The following data cover 11 crystals of two elements. Their band gaps were calculated with G0W0@LDA, using ABINIT. Each structure had first been relaxed with r2SCAN. The column of mean atomic mass follows directly from each formula rather than from the calculations.

```
crystal     structure  mean atomic mass (u)  band gap (eV)
GeO2           rutile                    35          3.722
BaTe        rock salt                   132          2.480
Si3Ge           P-4m2                    39          0.784
CsI         CsCl type                   130          5.573
KI          rock salt                    83          6.042
SiO2            I-42d                    20          9.168
GeC       zinc blende                    42          2.491
SrH2         fluorite                    30          2.654
Rb2Se    antifluorite                    83          3.100
BaO         rock salt                    77          3.441
SiGe      zinc blende                    50          0.969
```

No clear pattern links the band gap to the mean atomic mass in these data.